Computed elastic constant C11, Young's modulus and product of resistivity and mean free path of crystals that contain nitrogen

We computed elastic constant C11, Young's modulus and product of resistivity and mean free path with PBEsol in the unnamed plane-wave code for 12 crystals that contain nitrogen, and the table gives the results.

```
crystal,C11 (GPa),Young's modulus (GPa),resistivity × mean free path (×10⁻¹⁶ Ω m²)
TaN (wurtzite),330.54,195,33.448
HfNbCN (P3m1),550.61,416,25.247
Y3MgN (Pm-3m),137.39,125,20.408
Ti2SiN (R3m),328.71,307,13.521
Hf2TaC2N (P-3m1),546.09,492,11.630
Zr2NbCN2 (P-3m1),498.10,432,10.430
Ta3MoN2 (P3m1),442.54,308,9.581
VWN (R3m),459.34,271,9.030
Ti2VCN2 (I4mm),562.09,503,7.987
ZrHfTiN3 (I4mm),504.01,417,7.979
TaW2N3 (P-6m2),673.34,496,7.954
HfNbCN (P4/mmm),564.01,473,7.455
```

There is a clear tendency in the table for a larger product of resistivity and mean free path to come with a lower elastic constant C11. The tendency does not hold for HfNbCN (P3m1) and Ta3MoN2. The product of resistivity and mean free path is 25.247 ×10⁻¹⁶ Ω m² for HfNbCN (P3m1) and 9.581 ×10⁻¹⁶ Ω m² for Ta3MoN2, while the elastic constant C11 is 550.61 GPa and 442.54 GPa respectively, so the elastic constant C11 of HfNbCN (P3m1) is higher.